# Computed density and volume per atom across crystals of space group Pm-3m

None of the values below were measured. The density and volume per atom of these 10 crystals of space group Pm-3m were calculated with PBE in VASP.

```
crystal   density (g/cm³)  volume per atom (Å³)
TaH3Br                7.9                  11.0
Be4Se                 3.1                  12.4
Co3NiSi8              4.9                  12.9
ScPt3B               13.8                  15.4
Al3P5                 3.0                  16.1
NaB3Te                3.0                  20.1
KRe3W                11.3                  23.0
HfSi3Br4              4.9                  24.6
TaGe4                 6.1                  25.6
Bi4C                 10.6                  26.6
```

Looking at volume per atom alone, Bi4C leads with 26.6 Å³, and TaH3Br trails with 11.0 Å³. Whatever connection there may be between density and volume per atom, it does not show up in these numbers. Density is simply the mean atomic mass divided by the volume per atom. With the mass in u and the volume in Å³, multiplying by 1.6605 gives the density in g/cm³.